**Computed formation energy, density and effective electron mass of crystals of four elements**

The table below lists the formation energy, density and effective electron mass of 7 crystals of four elements, calculated with PBEsol in the unnamed plane-wave code.

```json
[
  {"crystal": "AlInCd2O5 (P6_3/mmc)", "formation energy (eV/atom)": -1.71, "density (g/cm³)": 6.31, "electron mass (mₑ)": 0.175},
  {"crystal": "ZnCdSb2O7 (Imma)", "formation energy (eV/atom)": -1.36, "density (g/cm³)": 6.69, "electron mass (mₑ)": 0.195},
  {"crystal": "Ca2GaAgSe4 (I-42m)", "formation energy (eV/atom)": -1.03, "density (g/cm³)": 4.09, "electron mass (mₑ)": 0.197},
  {"crystal": "HfSnPb2O6 (P4/mmm)", "formation energy (eV/atom)": -1.99, "density (g/cm³)": 9.76, "electron mass (mₑ)": 0.278},
  {"crystal": "MgAl4As4Se (R3m)", "formation energy (eV/atom)": -0.57, "density (g/cm³)": 3.62, "electron mass (mₑ)": 0.338},
  {"crystal": "TaNbH2O6 (R-3)", "formation energy (eV/atom)": -2.03, "density (g/cm³)": 6.96, "electron mass (mₑ)": 0.533},
  {"crystal": "YSc2Ga2N5 (I-4m2)", "formation energy (eV/atom)": -1.15, "density (g/cm³)": 4.72, "electron mass (mₑ)": 0.809}
]
```

In most cases, the crystals with the higher formation energy showed the lower density. The trend did not hold for ZnCdSb2O7 compared with AlInCd2O5. Although ZnCdSb2O7 had the higher formation energy (-1.36 eV/atom versus -1.71 eV/atom), its density (6.69 g/cm³) was higher than that of AlInCd2O5 (6.31 g/cm³).